**Calculated bulk modulus, elastic constant C13 and band gap for crystals of space group I-42d**

Calculated values of bulk modulus, elastic constant C13 and band gap for 9 crystals of space group I-42d follow. Method: r2SCAN, program: VASP.

```
crystal,bulk modulus (GPa),C13 (GPa),band gap (eV)
AlAgTe2,47,41,1.68
Ga2GeSe,60,42,0.80
Hg2TeS,48,43,0.00
MgSnAs2,54,44,0.97
AlCuTe2,56,44,1.67
AlAuTe2,56,48,0.73
Ga2SiS,68,48,1.70
BeSnP2,79,52,1.22
AlAgS2,71,62,2.50
```

AlAgS2 has the highest elastic constant C13 in the table, 62 GPa, and AlAgTe2 the lowest, 41 GPa. Where the elastic constant C13 is higher, the bulk modulus is usually higher too. Counterexample: MgSnAs2, elastic constant C13 44 GPa, bulk modulus 54 GPa, against Ga2GeSe, elastic constant C13 42 GPa, bulk modulus 60 GPa. The elastic constant C13 is higher for MgSnAs2, the bulk modulus lower.